**Exercise: surface energy, work function and mean nearest-neighbour distance for films with (11-20) faces**

The table lists the surface energy, work function and mean nearest-neighbour distance of 7 films with (11-20) faces. All values were calculated with PBEsol in the unnamed code.

| crystal | crystal structure | film | surface energy (J/m²) | work function (eV) | mean nearest-neighbour distance (Å) |
|---|---|---|---|---|---|
| AgSnBi(11-20) | R-3m | 9.0 Å | 0.54 | 4.344 | 2.82 |
| PtTeSe(11-20) | P3m1 | 7.8 Å | 1.00 | 5.055 | 2.51 |
| SiC(11-20) | R-3m | 13.9 Å | 2.61 | 4.867 | 1.71 |
| GaInN2(11-20) | R-3m | 6.3 Å | 1.45 | 4.660 | 2.01 |
| SiGe2C(11-20) | P3m1 | 5.2 Å | 0.71 | 4.783 | 2.07 |
| SiC2(11-20) | P3m1 | 7.3 Å | 2.32 | 4.878 | 1.66 |
| Ti3AlN4(11-20) | P3m1 | 6.4 Å | 1.77 | 3.419 | 1.88 |

Of all the crystals, AgSnBi(11-20) has the largest mean nearest-neighbour distance. It is 2.82 Å. At the other end stands SiC2(11-20), with 1.66 Å. The mean nearest-neighbour distance and the surface energy mostly move in opposite ways. A crystal with a larger mean nearest-neighbour distance usually has a lower surface energy. Compare PtTeSe(11-20) and SiGe2C(11-20). The mean nearest-neighbour distance is larger for PtTeSe(11-20), 2.51 Å against 2.07 Å. Still, the surface energy of PtTeSe(11-20) is higher, 1.00 J/m² against 0.71 J/m².